### Films with (311) faces: work function, surface energy, mean nearest-neighbour distance and density of states near the Fermi level

This screening covers 9 films with (311) faces. For each crystal, the work function, surface energy, mean nearest-neighbour distance and density of states near the Fermi level were computed at the PBEsol level using the unnamed plane-wave code.

```
crystal,crystal structure,film,work function (eV),surface energy (J/m²),mean nearest-neighbour distance (Å),DOS within 0.2 eV of the Fermi level (states/eV per atom)
InPt3(311),Cu3Au type,7.2 Å,4.989,1.890,2.702,0.837
CuAu3(311),Cu3Au type,7.2 Å,5.024,1.309,2.626,0.278
Cu(311),fcc,10.8 Å,4.540,1.933,2.467,0.293
GaFe3(311),Cu3Au type,5.4 Å,4.413,2.546,2.429,0.862
MnNi3(311),Cu3Au type,5.3 Å,4.515,2.835,2.397,1.354
Co3Rh(311),Cu3Au type,6.5 Å,4.687,2.770,2.392,1.277
FeNi3(311),Cu3Au type,5.3 Å,4.646,2.866,2.385,1.118
AlNi3(311),Cu3Au type,4.2 Å,4.747,2.669,2.356,1.171
Ni3Ge(311),Cu3Au type,6.4 Å,4.756,2.362,2.355,1.127
```

Of all crystals listed, InPt3(311) has the largest mean nearest-neighbour distance (2.702 Å). Ni3Ge(311) has the smallest mean nearest-neighbour distance (2.355 Å). In this table, the density of states near the Fermi level mostly falls as the mean nearest-neighbour distance rises. A few crystals may depart from this. An example against the trend is MnNi3(311). Its mean nearest-neighbour distance of 2.397 Å exceeds the 2.355 Å of Ni3Ge(311). Its density of states near the Fermi level of 1.354 states/eV per atom is nonetheless higher than that of Ni3Ge(311), which is 1.127 states/eV per atom.